Work function and density of states near the Fermi level of films that contain nitrogen

Each of the 9 films that contain nitrogen in the table was calculated with r2SCAN+SOC using the unnamed code, and the columns give their work function and density of states near the Fermi level. The crystal structures used here had been relaxed beforehand with r2SCAN.

| crystal | crystal structure | film | work function (eV) | DOS within 0.2 eV of the Fermi level (states/eV per atom) |
|---|---|---|---|---|
| TaMoN(101) | P4/nmm | 5.7 Å | 4.6 | 0.7 |
| VWN2(100) | Imm2 | 9.8 Å | 4.6 | 0.4 |
| NbWCN(11-20) | P3m1 | 5.8 Å | 4.4 | 0.6 |
| NbN(11-20) | WC type | 7.3 Å | 4.1 | 0.5 |
| Ta2N(10-11) | P-31m | 10.0 Å | 3.7 | 0.5 |
| Zr3NbC2N2(11-20) | R-3m | 6.4 Å | 3.2 | 0.5 |
| Hf3CN2(001) | Immm | 19.3 Å | 2.7 | 0.3 |
| ZrTiN2(110) | P4/mmm | 11.0 Å | 2.3 | 0.4 |
| Y4HfN5(110) | I4/m | 21.3 Å | 1.8 | 0.2 |

Of the crystals listed, TaMoN(101) has the highest density of states near the Fermi level, 0.7 states/eV per atom, and Y4HfN5(110) the lowest, 0.2 states/eV per atom. As a rule, though not always, a crystal with a larger work function also has a higher density of states near the Fermi level. An exception is found in VWN2(100) and NbN(11-20), where the crystal with the larger work function, VWN2(100) (4.6 eV against 4.1 eV), has the lower density of states near the Fermi level, 0.4 states/eV per atom against 0.5 states/eV per atom.